We report the effective electron mass, effective hole mass, band gap and mean nearest-neighbour distance of 8 crystals of two elements, calculated at the PW91 level with GPAW.

```
crystal    structure  electron mass (mₑ)  hole mass (mₑ)  band gap (eV)  mean nearest-neighbour distance (Å)
Al4C3           R-3m                0.35           0.724            1.4                                 1.98
TiO2        fluorite                0.77           0.577            1.1                                 2.09
HfO2        fluorite                0.86           0.726            3.8                                 2.20
ZrO2        fluorite                0.81           0.713            3.3                                 2.21
GaP      zinc blende                0.09           0.189            1.4                                 2.40
ZnSe     zinc blende                0.09           0.218            1.1                                 2.48
MgSe        wurtzite                0.20           0.507            2.6                                 2.59
CaSe       rock salt                0.41           0.406            2.1                                 2.98
```

We find the smallest effective hole mass for GaP, 0.189 mₑ, and the largest for HfO2, 0.726 mₑ. The data show a tendency for effective electron mass to be larger where effective hole mass is larger. For Al4C3 and TiO2, the trend is reversed: 0.724 mₑ against 0.577 mₑ in effective hole mass, but 0.35 mₑ against 0.77 mₑ in effective electron mass, so the effective electron mass of Al4C3 is smaller. Replacing one element by its heavier group neighbour raises effective hole mass each time: TiO2 0.577 mₑ, ZrO2 0.713 mₑ, HfO2 0.726 mₑ. The effective hole mass barely separates Al4C3 (0.724 mₑ) from ZrO2 (0.713 mₑ), whereas the effective electron mass does (0.35 mₑ versus 0.81 mₑ). A mean effective hole mass of 0.672 mₑ is found for the 3 crystals that contain oxygen. The remaining crystals average 0.409 mₑ.